# Results for crystals that contain sulfur: mean nearest-neighbour distance and density

For 15 crystals that contain sulfur, the mean nearest-neighbour distance and density were calculated with PBE+D3(BJ), using VASP 6.6.1. The results are given in the table below. Unlike the other columns, the mean atomic mass comes from the formula alone, not from the calculations.

```
crystal       structure  mean nearest-neighbour distance (Å)  mean atomic mass (u)  density (g/cm³)
Zr2Hf3Te5S5        P3m1                                 2.68                101.08              6.7
BiSb5S6            P3m1                                 2.75                 84.18              5.6
Sn2Se3S          P2_1/m                                 2.66                 84.40              5.6
HfNbMo2S8         P-6m2                                 2.45                 59.98              5.4
Ga2In2TeSeS2         P3                                 2.54                 79.97              5.0
Cu2TeSe2S2         Fmm2                                 2.38                 68.11              5.0
Ta3SnS8            Imm2                                 2.48                 76.50              6.5
HfTaW2S8          P-6m2                                 2.45                 81.97              7.3
Nb4Se3S5           P3m1                                 2.51                 64.07              5.4
ZrReTeS3           P3m1                                 2.53                 83.54              6.7
W3MoS8               Pm                                 2.41                 75.33              7.1
AlGaIn2Se3S        P3m1                                 2.53                 74.41              4.7
LiTi3S6           P-3m1                                 2.42                 34.29              3.4
Mo2TeSe2S            Cm                                 2.52                 84.92              7.0
PtTeS             P-6m2                                 2.59                118.25              9.5
```

In most cases, a larger mean nearest-neighbour distance goes together with a higher mean atomic mass. Compare AlGaIn2Se3S and HfTaW2S8: the mean nearest-neighbour distance is larger for AlGaIn2Se3S (2.53 Å as opposed to 2.45 Å), yet the mean atomic mass of AlGaIn2Se3S is lower, at 74.41 u against 81.97 u.

The largest mean nearest-neighbour distance in the table belongs to BiSb5S6 (2.75 Å), and the smallest belongs to Cu2TeSe2S2 (2.38 Å). W3MoS8 and LiTi3S6 have nearly the same mean nearest-neighbour distance (2.41 Å and 2.42 Å), yet their values of mean atomic mass differ clearly: 75.33 u and 34.29 u.